### Calculated minimum direct gaps of crystals that contain nitrogen

Below are 11 crystals that contain nitrogen. The minimum direct gaps shown for them are PBEsol results from Elk 10.4.9. One point on the geometry. The structures come from an earlier relaxation with r2SCAN. The mean atomic mass needs no calculation of this kind. You can read it off the formula.

```
crystal     structure  minimum direct gap (eV)  mean atomic mass (u)
TaAgN2           R-3m                      1.1                    79
AlIn3N4            Cm                      0.4                    53
Sc2AlIn3N6       P2/m                      1.1                    45
YSc2InN4         Pmmm                      0.7                    44
GaN          wurtzite                      1.9                    42
SrCa2N2         P-3m1                      1.8                    39
Y2Sc5GaN8        C222                      0.3                    37
YScAlN3          P3m1                      1.4                    34
AlBAsN           P3m1                      0.4                    32
Mg3BN3         P4/mmm                      0.5                    18
B4PN3           P-43m                      1.6                    15
```

GaN has the largest minimum direct gap here, 1.9 eV. Y2Sc5GaN8 has the smallest, 0.3 eV. Put the minimum direct gap next to the mean atomic mass. No clear pattern shows up in this set.